### Table of mean nearest-neighbour distance and formation energy for crystals that contain molybdenum

For 9 crystals that contain molybdenum, mean nearest-neighbour distance and formation energy were computed using PET-OMat-S in UPET, and the results are collected below.

| crystal | structure | mean nearest-neighbour distance (Å) | formation energy (eV/atom) |
|---|---|---|---|
| Nb2MoN3 | P-3m1 | 2.1946 | -0.6377 |
| Ta2Mo2Si7Ge | Imm2 | 2.6618 | -0.3806 |
| VCo2Ni2Mo | C2 | 2.5177 | -0.0767 |
| WMo2 | I4/mmm | 2.7441 | -0.0086 |
| W7Mo | C2/m | 2.7555 | -0.0047 |
| W2Mo3 | Fmmm | 2.7401 | -0.0020 |
| GaMo3 | Cmmm | 2.7049 | 0.0103 |
| TiMo | R-3m | 2.6914 | 0.1751 |
| MoC | zinc blende | 2.0269 | 0.3969 |

Plotted against each other, mean nearest-neighbour distance and formation energy show no clear pattern for these crystals.